# Crystals with the rock-salt structure that contain oxygen: band gap, bulk modulus, Poisson's ratio and elastic constant C11

The band gap, bulk modulus, Poisson's ratio and elastic constant C11 in this table were calculated for 6 crystals with the rock-salt structure that contain oxygen with r2SCAN. The calculations were run in VASP 6.6.1.

| crystal | band gap (eV) | bulk modulus (GPa) | Poisson's ratio | C11 (GPa) |
|---|---|---|---|---|
| PbO | 0.000 | 99.80 | 0.321 | 177.1 |
| LaO | 0.000 | 135.23 | 0.284 | 265.9 |
| SrO | 3.750 | 93.54 | 0.235 | 184.7 |
| CaO | 4.218 | 117.12 | 0.216 | 234.6 |
| MgO | 5.728 | 171.20 | 0.182 | 321.0 |
| BeO | 9.437 | 261.70 | 0.252 | 325.4 |

The band gap and the elastic constant C11 tend to rise together: a larger band gap usually comes with a higher elastic constant C11. SrO goes against this trend. Its band gap is larger than that of LaO, 3.750 eV against 0.000 eV. Yet its elastic constant C11 is lower, 184.7 GPa against 265.9 GPa. The series BeO 9.437 eV, MgO 5.728 eV, CaO 4.218 eV, SrO 3.750 eV replaces one element by the next heavier one in its group, and the band gap decreases each time.